Gap between filled and empty levels and maximum atomic spin moment in cadmium-doped crystals

This table covers 13 cadmium-doped crystals. For each, it gives the gap between filled and empty levels and maximum atomic spin moment. We calculated them with HSE06 in the unnamed code. A separate relaxation with r2SCAN gave the crystal structures used here.

```
crystal     crystal structure                      defect  gap between filled and empty levels (eV)  max. spin moment of an atom (μB)
AlGa2InAs4              P-4m2  Cd-doped, cell of 32 atoms                                     0.000                             0.101
GaF3                     R-3c  Cd-doped, cell of 32 atoms                                     0.000                             0.203
Sc2AlInO6                  R3  Cd-doped, cell of 40 atoms                                     0.000                             0.142
GaAgO2                 Pna2_1  Cd-doped, cell of 32 atoms                                     0.000                             0.235
MgGaInO4                  R3m  Cd-doped, cell of 28 atoms                                     0.000                             0.200
Al2GaN3                  P3m1  Cd-doped, cell of 48 atoms                                     0.000                             0.246
MgInAg2F7                Imma  Cd-doped, cell of 44 atoms                                     0.073                             0.499
NbAu3Te4                P-43m  Cd-doped, cell of 32 atoms                                     0.353                             0.449
LiAuF6                    R-3  Cd-doped, cell of 32 atoms                                     0.590                             0.411
YGaO3                    Pnma  Cd-doped, cell of 40 atoms                                     0.659                             0.223
ZrO2                   P2_1/c  Cd-doped, cell of 24 atoms                                     0.788                             0.617
Zn2GaNO2               Cmc2_1  Cd-doped, cell of 36 atoms                                     0.830                             0.366
GaAl3N4                    Pm  Cd-doped, cell of 32 atoms                                     0.917                             0.459
```

We can split the table in two. The 4 crystals that contain indium average 0.018 eV in gap between filled and empty levels. The others average 0.460 eV. The gap between filled and empty levels and the maximum atomic spin moment tend to rise together. A larger gap between filled and empty levels usually goes with a larger maximum atomic spin moment. Cd-doped Zn2GaNO2 and Cd-doped MgInAg2F7 break the pattern. The gap between filled and empty levels is 0.830 eV for Cd-doped Zn2GaNO2 and 0.073 eV for Cd-doped MgInAg2F7. The maximum atomic spin moment is 0.366 μB for Cd-doped Zn2GaNO2 and 0.499 μB for Cd-doped MgInAg2F7, so that of Cd-doped Zn2GaNO2 is smaller. Cd-doped YGaO3 likewise goes against the tendency when set beside Cd-doped Al2GaN3. Its gap between filled and empty levels of 0.659 eV exceeds the 0.000 eV of Cd-doped Al2GaN3. However, the maximum atomic spin moment of Cd-doped YGaO3 is smaller: 0.223 μB, against 0.246 μB for Cd-doped Al2GaN3.